Comparing lattice parameter a and density across crystals with the antifluorite structure

I calculated the lattice parameter a and density of 14 crystals with the antifluorite structure with r2SCAN. The program used was the unnamed code. The results are collected in the table. Unlike the other values, the mean atomic mass is not a result of the calculations. It is taken from the formula.

```
crystal   a (Å)  density (g/cm³)  mean atomic mass (u)
Li2O     4.5729             2.08                  9.96
Li2S     5.6907             1.66                 15.31
Mg2C     5.4223             2.53                 20.21
Be2Ge    5.3571             3.92                 30.22
Li2Se    5.9852             2.88                 30.95
Li2Te    6.5132             3.40                 47.16
Ca2Ge    7.1724             2.75                 50.93
Cd2Ge    6.5300             7.10                 99.15
Cu2Pt    5.7372            11.33                107.39
Ag2Sn    6.4723             8.19                111.48
Ga2Pt    5.9345            10.65                111.51
Ag2Te    6.6956             7.60                114.45
In2Sn    7.1741             6.27                116.12
In2Ir    6.3525            10.93                140.62
```

The table spans values of the density from 1.66 g/cm³ to 11.33 g/cm³. The top value is found for Cu2Pt. The bottom value is found for Li2S. When the mean atomic mass is higher, the density is usually higher too. Comparing In2Sn and Cu2Pt shows an exception. The mean atomic mass is higher for In2Sn (116.12 u) than for Cu2Pt (107.39 u). The density, however, is lower for In2Sn (6.27 g/cm³) than for Cu2Pt (11.33 g/cm³). Density is the mean atomic mass over the volume per atom. For In2Sn, the mean atomic mass is higher than for Cu2Pt. However, each atom of In2Sn occupies 30.769 Å³, while each atom of Cu2Pt occupies only 15.737 Å³. This extra room makes In2Sn the less dense of the two.